This entry collects elastic constant C11 and maximum zone-centre phonon frequency without LO shift of 12 crystals that contain lead. We calculated everything with MACE-MPA-0, using MACE. The mean atomic mass is not a calculated result. It follows directly from the formula.

| crystal | structure | C11 (GPa) | max. phonon at Γ, no LO shift (cm⁻¹) | mean atomic mass (u) |
|---|---|---|---|---|
| SrAl2PbO6 | P4/mmm | 184.86 | 575.89 | 44 |
| Ti2SnPbO6 | Fm-3m | 295.78 | 770.32 | 52 |
| CrMoPb2O8 | I-4m2 | 83.18 | 874.46 | 58 |
| Li4MgRh2Pb | R3m | 98.10 | 369.22 | 58 |
| Sr2HfPbO6 | P4/m | 205.60 | 677.41 | 66 |
| Ti6GaPb | Pm-3 | 167.26 | 302.56 | 71 |
| SnPbCl4 | R-3m | 51.71 | 203.34 | 78 |
| Ni6PbSb | P4/mmm | 224.17 | 215.34 | 85 |
| Mg2Pb | antifluorite | 47.61 | 187.81 | 85 |
| Cd2PbS3 | P-3m1 | 93.36 | 257.91 | 88 |
| CaPbP | P-6m2 | 41.39 | 154.88 | 93 |
| NaPb | P4/mmm | 47.91 | 149.34 | 115 |

There is a general tendency for a higher elastic constant C11 to come with a higher maximum zone-centre phonon frequency without LO shift. Not every pair follows it. For Ni6PbSb the elastic constant C11 is 224.17 GPa and for CrMoPb2O8 it is 83.18 GPa, but the maximum zone-centre phonon frequency without LO shift of Ni6PbSb (215.34 cm⁻¹) is lower than that of CrMoPb2O8 (874.46 cm⁻¹).

Among the crystals, 4 contain oxygen. Their mean elastic constant C11 is 192.35 GPa, against 96.44 GPa for the remaining ones. The elastic constant C11 runs from 41.39 GPa for CaPbP up to 295.78 GPa for Ti2SnPbO6.